### Crystals that contain platinum compared by mean nearest-neighbour distance and density

The table lists the mean nearest-neighbour distance and density of 13 crystals that contain platinum, calculated with PBE in VASP.

| crystal | structure | mean nearest-neighbour distance (Å) | density (g/cm³) |
|---|---|---|---|
| GaPt6As | P4/mmm | 2.79 | 17.4 |
| Pt2Ru3 | P-3m1 | 2.54 | 13.9 |
| CrNiPdPt | Cmmm | 2.60 | 12.4 |
| PdPt3SiGe3 | I4mm | 2.52 | 12.2 |
| Ni9PdPt2 | Cmmm | 2.58 | 11.7 |
| Cu6PtAs | Fm-3m | 2.65 | 10.3 |
| Zn2AuPtGe2 | R-3m | 2.62 | 9.9 |
| Al2Cu5Pt | R-3m | 2.50 | 9.0 |
| TlPt2S3 | P-3m1 | 2.49 | 8.2 |
| MgPtSe2 | C2/m | 2.57 | 7.2 |
| CoNiPtSi6 | I4mm | 2.35 | 6.3 |
| Hf3PtS8 | R-3m | 2.49 | 6.1 |
| CoPtMo2Si8 | P2/m | 2.39 | 6.1 |

Where the mean nearest-neighbour distance is larger, the density tends to be higher too. Compare Cu6PtAs and Pt2Ru3: the mean nearest-neighbour distance is 2.65 Å against 2.54 Å, so larger for Cu6PtAs, but the density of Cu6PtAs, 10.3 g/cm³, is lower than the 13.9 g/cm³ of Pt2Ru3.